### Crystals that contain nitrogen compared by formation energy, effective electron mass and volume per atom

The table lists the formation energy, effective electron mass and volume per atom of 9 crystals that contain nitrogen, which we calculate with PBEsol in ABINIT.

| crystal | formation energy (eV/atom) | electron mass (mₑ) | volume per atom (Å³) |
|---|---|---|---|
| Y2ScAlN4 (Cmmm) | −1.556 | 0.18 | 12.41 |
| ZrSi3GeSnN8 (R3m) | −0.707 | 0.23 | 10.28 |
| AlIn2B3N6 (P31m) | −0.317 | 0.31 | 9.63 |
| YScInN3 (Imm2) | −1.237 | 0.38 | 12.72 |
| ZnGeN2 (R-3m) | 0.049 | 0.42 | 9.48 |
| YSc2InN4 (C2/m) | −1.446 | 0.42 | 12.30 |
| YAlGaN3 (P2_1) | −1.232 | 0.63 | 12.74 |
| InB3N4 (P-43m) | −0.343 | 0.90 | 8.00 |
| Na2LiN3O6 (Imm2) | −0.928 | 4.06 | 12.26 |

The data show a broad trend in which the formation energy is lower where the volume per atom is larger. YAlGaN3 departs from this trend: its volume per atom is larger than that of Y2ScAlN4 (12.74 Å³ against 12.41 Å³), yet its formation energy is higher (−1.232 eV/atom against −1.556 eV/atom). The mean volume per atom is 12.54 Å³ among the 4 crystals that contain yttrium and 9.93 Å³ among the others. The largest volume per atom belongs to YAlGaN3, with 12.74 Å³. At the other end, the volume per atom of InB3N4 is smallest, with 8.00 Å³.